**Gap between filled and empty levels and distance to the site's neighbours of point defects in crystals that contain titanium: calculated values**

This table gathers gap between filled and empty levels and distance to the site's neighbours for 8 point defects in crystals that contain titanium. All of them came from r2SCAN calculations run in VASP.

```
crystal    crystal structure                      defect  gap between filled and empty levels (eV)  mean distance to neighbours (Å)
TiSi3O8                 P2/m                     6.25% N                                       1.4                           1.8222
TiSn3S8                 R-3m   N-doped, cell of 24 atoms                                       0.0                           2.0516
TiGeO4                I4_1/a  Zr-doped, cell of 24 atoms                                       3.0                           2.1869
ThTi2O6                 C2/c                      25% In                                       0.5                           2.1513
Mg4TiN4                P-43m                       25% C                                       0.0                           2.2195
Ba2HfTiO6               Amm2  Zr-doped, cell of 40 atoms                                       3.0                           2.0900
ZrHfTi2O8                 Pm   P-doped, cell of 24 atoms                                       1.3                           2.4919
LaTiNO2           I2_12_12_1  Zr-doped, cell of 30 atoms                                       0.0                           2.1714
```

Among these crystals, P-doped ZrHfTi2O8 had the largest distance to the site's neighbours, at 2.4919 Å, and TiSi3O8 with 6.25% N the smallest, at 1.8222 Å. Knowing the distance to the site's neighbours of a crystal here said little about its gap between filled and empty levels. Zr-doped TiGeO4 and Zr-doped LaTiNO2 matched closely in distance to the site's neighbours, with 2.1869 Å and 2.1714 Å, while their gaps between filled and empty levels of 3.0 eV and 0.0 eV were clearly apart.